## Densities of states near the Fermi level across crystals that contain aluminium

Using CP2K and LDA, the densities of states near the Fermi level were calculated for 19 crystals that contain aluminium, as listed in the table below. The structures used here come from an earlier relaxation with r2SCAN. Unlike the other columns, the mean atomic mass is not computed but simply read off from the formula.

```
crystal     structure  DOS within 0.2 eV of the Fermi level (states/eV per atom)  mean atomic mass (u)
Mn3AlC          Pm-3m                                                       1.10                    41
Ti3Al            Pmmn                                                       0.99                    43
AlCo             Pnma                                                       0.97                    43
Al2CoNi          P2_1                                                       0.77                    43
Al2Ni5Cu       I4/mmm                                                       0.76                    51
TiAlO3            R3c                                                       0.57                    25
Ti3Al2Mo        P-3m1                                                       0.46                    49
Ti4Al2CN        P-3m1                                                       0.45                    34
Al2Ni            C2/m                                                       0.42                    38
Ti2AlC       P6_3/mmc                                                       0.34                    34
Al3Cu3Ag          R3m                                                       0.30                    54
Al2Cu       CdI2 type                                                       0.26                    39
Al5Cu3Ag2          Cm                                                       0.23                    54
Al3NiCu         P-3m1                                                       0.19                    41
Al2TeS           Fmmm                                                       0.11                    53
Al4PN3            R3m                                                       0.11                    23
AlGa4As3N2        R3m                                                       0.07                    56
Al2B3Sb5          R3m                                                       0.07                    70
Al2AsN             Cm                                                       0.04                    36
```

The density of states near the Fermi level and the mean atomic mass vary largely independently of each other across the table. Mn3AlC has the highest density of states near the Fermi level in the table, at 1.10 states/eV per atom, and Al2AsN the lowest, at 0.04 states/eV per atom.